### Values of minimum optical phonon frequency, maximum zone-centre phonon frequency without LO shift and lattice parameter c for crystals of space group P31c

The following 6 crystals of space group P31c are shown with minimum optical phonon frequency, maximum zone-centre phonon frequency without LO shift and lattice parameter c. The calculations used PET-MAD-S 1.6 and were run in UPET.

```json
[
  {"crystal": "Ge3N4", "min. optical phonon at Γ (cm⁻¹)": 116.69, "max. phonon at Γ, no LO shift (cm⁻¹)": 886.78, "c (Å)": 5.9380},
  {"crystal": "Sn3N4", "min. optical phonon at Γ (cm⁻¹)": 66.38, "max. phonon at Γ, no LO shift (cm⁻¹)": 751.28, "c (Å)": 6.5842},
  {"crystal": "Si3P4", "min. optical phonon at Γ (cm⁻¹)": 62.26, "max. phonon at Γ, no LO shift (cm⁻¹)": 531.75, "c (Å)": 7.0481},
  {"crystal": "Ge3P4", "min. optical phonon at Γ (cm⁻¹)": 59.25, "max. phonon at Γ, no LO shift (cm⁻¹)": 405.06, "c (Å)": 7.1801},
  {"crystal": "Ge3As4", "min. optical phonon at Γ (cm⁻¹)": 45.02, "max. phonon at Γ, no LO shift (cm⁻¹)": 282.09, "c (Å)": 7.4778},
  {"crystal": "Ge3Sb4", "min. optical phonon at Γ (cm⁻¹)": 23.43, "max. phonon at Γ, no LO shift (cm⁻¹)": 224.06, "c (Å)": 8.0013}
]
```

At 8.0013 Å, the lattice parameter c of Ge3Sb4 is the largest here. The lattice parameter c of Ge3N4, 5.9380 Å, is the smallest. The order by lattice parameter c is the order by minimum optical phonon frequency turned around, with no exception.